### Change in volume per atom, distance to the site's neighbours and substitution energy across aluminium-doped crystals

We calculate the change in volume per atom, distance to the site's neighbours and substitution energy of 17 aluminium-doped crystals with MACE-MPA-0, running MACE, and collect the results in this table.

```
crystal     crystal structure                      defect  change in volume (%)  mean distance to neighbours (Å)  substitution energy (eV)
ThCoSn                  P-62m  Al-doped, cell of 27 atoms                  -1.0                            3.021                       0.1
ZrTiSi2                Pmc2_1  Al-doped, cell of 32 atoms                   0.6                            2.692                       0.9
SiGe3                     R3m  Al-doped, cell of 28 atoms                   0.9                            2.485                       0.1
Si3Ge2                    R3m  Al-doped, cell of 40 atoms                   0.6                            2.451                       0.2
Si11Ge                   P3m1  Al-doped, cell of 48 atoms                   0.3                            2.439                       0.5
Mg3TeSeS                 P3m1  Al-doped, cell of 24 atoms                  -2.0                            2.436                       1.7
Mn3Ni3AsP2                P-6  Al-doped, cell of 27 atoms                   1.8                            2.432                       1.2
Ga3AsP2                  P3m1  Al-doped, cell of 24 atoms                   0.0                            2.398                      -0.4
Fe2B                   I4/mcm  Al-doped, cell of 24 atoms                   4.7                            2.298                       1.9
LiB2C4                   Cmmm  Al-doped, cell of 28 atoms                  -0.7                            2.034                       2.0
Mg3Zn2O5                 R-3m  Al-doped, cell of 40 atoms                   0.0                            1.986                      -1.9
ScGaIn2O6                  R3  Al-doped, cell of 40 atoms                  -0.8                            1.980                      -2.7
MgZnSn2O6                  R3  Al-doped, cell of 40 atoms                  -1.6                            1.977                      -2.2
ZnSiN2                  I-42d  Al-doped, cell of 32 atoms                  -0.4                            1.964                      -1.4
Si3CO8                     C2  Al-doped, cell of 48 atoms                   0.8                            1.751                       0.9
SiO2                   P3_121  Al-doped, cell of 27 atoms                   7.7                            1.749                       1.6
ZrHfSi2O8               I-4m2  Al-doped, cell of 36 atoms                   1.1                            1.747                       2.0
```

In these data, the distance to the site's neighbours does not follow the change in volume per atom in any clear way. The mean distance to the site's neighbours is 1.865 Å among the 6 crystals that contain oxygen and 2.423 Å among the others.

The data set treats every defect as neutral and takes the pure elements as the source and sink of exchanged atoms.